Listed below are 9 crystals that contain titanium together with their maximum zone-centre phonon frequency without LO shift, formation energy and minimum optical phonon frequency. These quantities were computed at the PW91 level, and SIESTA 5.4.2 was used for all calculations.

```
crystal	structure	max. phonon at Γ, no LO shift (cm⁻¹)	formation energy (eV/atom)	min. optical phonon at Γ (cm⁻¹)
TiAl2Ag	P4/mmm	324.9	-0.3077	146
TiAl2Rh	P4/mmm	369.3	-0.6491	138
TiWCN	R3m	691.9	-0.8420	168
Ti2Pt2SiGe	P-4m2	330.2	-0.8957	110
Ti2N2O	Cmc2_1	854.3	-2.0539	86
NaTiO3	P4mm	768.1	-2.4009	76
Ba2LaTi3O8	P4/mmm	533.6	-3.1945	78
BaTiO3	cubic perovskite	466.7	-3.3031	-226
BaCaTi2O6	P4mm	751.0	-3.3590	78
```

A tendency for the minimum optical phonon frequency to be higher in crystals whose formation energy is higher can be seen in the table. A deviation is observed for NaTiO3 compared with BaCaTi2O6. Its formation energy is higher (-2.4009 eV/atom against -3.3590 eV/atom), but its minimum optical phonon frequency (76 cm⁻¹) is lower than that of BaCaTi2O6 (78 cm⁻¹). Averaged over the 3 crystals that contain barium, the minimum optical phonon frequency is -23 cm⁻¹. For the rest of the table, the average is 121 cm⁻¹. The phonon frequencies are given in the table, with imaginary frequencies shown as negative values. The appearance of an imaginary frequency indicates that the structure is not stable in this form.